For 19 films that contain indium, the ionisation energy, band gap and electron affinity were calculated with LDA using GPAW, and the results are given below. Before these calculations, the structures were relaxed with a different method, PBE.

```
crystal           crystal structure                    film  ionisation energy (eV)  band gap (eV)  electron affinity (eV)
In2AsP(11-20)                   R3m                   6.4 Å                    5.21          0.587                     4.6
InCuSe2(110)                  I-42d                   4.1 Å                    5.56          1.113                     4.4
InAs(110)               zinc blende                  10.9 Å                    5.06          0.454                     4.6
InSb(110)               zinc blende                   7.0 Å                    4.83          0.282                     4.6
GaInAsP(11-20)                 P3m1                   6.2 Å                    5.61          0.996                     4.6
AlInP2(11-20)                   R3m                   8.1 Å                    5.64          1.452                     4.2
InBP2(11-20)                      –   7 Å, P at the surface                    5.07          0.536                     4.5
AlGaInAs3(11-20)               P3m1                   6.3 Å                    5.25          0.448                     4.8
InAlN2(11-20)                   R3m                  10.0 Å                    5.51          0.796                     4.7
Ga2InAsP2(100)                    –  8 Å, As at the surface                    5.27          1.209                     4.1
AlInS3(10-10)                   R-3                   7.3 Å                    6.56          1.309                     5.2
GaInSb2(11-20)                  R3m                   9.1 Å                    4.66          0.604                     4.1
In2B2AsP3(11-20)                  –  7 Å, As at the surface                    5.01          0.444                     4.6
GaInP2(100)                  Pmn2_1                   4.0 Å                    5.77          1.941                     3.8
AlGaIn2P4(11-20)               P3m1                  10.1 Å                    5.53          1.444                     4.1
ScInN2(001)                       –  9 Å, In at the surface                    4.35          0.302                     4.0
In3SbP2(11-20)                 P3m1                   4.4 Å                    5.40          1.451                     3.9
GaInAsN(11-20)                    –  7 Å, As at the surface                    4.75          0.223                     4.5
AlIn2AsP2(11-20)               P3m1                   4.2 Å                    5.72          1.838                     3.9
```

GaInP2(100) has the largest band gap in the table, 1.941 eV, and GaInAsN(11-20) has the smallest, 0.223 eV. The ionisation energy and the band gap tend to rise together: a higher ionisation energy usually goes with a larger band gap. Compared with In3SbP2(11-20), GaInAsP(11-20) has a higher ionisation energy (5.61 eV against 5.40 eV) but a smaller band gap (0.996 eV against 1.451 eV), which runs against the trend. The comparison of AlGaInAs3(11-20) and GaInSb2(11-20) gives one more exception. For AlGaInAs3(11-20), the ionisation energy is 5.25 eV and the band gap is 0.448 eV, while for GaInSb2(11-20) they are 4.66 eV and 0.604 eV, so here the higher ionisation energy comes with a band gap that is smaller. For the 10 crystals that contain phosphorus, the mean band gap comes to 1.190 eV. The remaining crystals have a mean of 0.615 eV.